### Table: band gaps for crystals that contain sodium

Calculations with PBE in GPAW 26.7.0 gave the band gaps of 8 crystals that contain sodium, which are collected in this table. A note on structures. These were relaxed with r2SCAN before the calculations here. The mean atomic mass is not a calculated result. It follows directly from the formula.

```
crystal    structure  mean atomic mass (u)  band gap (eV)
NaH        rock salt                  12.0          3.953
NaCl       rock salt                  29.2          5.159
NaIO4         I4_1/a                  35.6          2.304
NaLaZr2O6      Fm-3m                  44.0          2.602
NaLaHf2O6       Imm2                  61.5          4.143
NaCu2Br3        Cmcm                  65.0          1.460
NaTlCl3        Fm-3m                  66.7          0.839
NaAu3S2         C2/m                 113.0          1.119
```

For NaCl the band gap is 5.159 eV. No crystal in the table goes above that. For NaTlCl3 it is 0.839 eV, and none goes below. Now compare mean atomic mass and band gap. Crystals with a higher mean atomic mass mostly have a smaller band gap. This is a tendency, not a strict rule. Here is a case that breaks the rule. NaLaHf2O6 has a mean atomic mass of 61.5 u, NaIO4 one of 35.6 u. So the mean atomic mass is higher for NaLaHf2O6. Its band gap is 4.143 eV, though, and that is larger than 2.304 eV for NaIO4.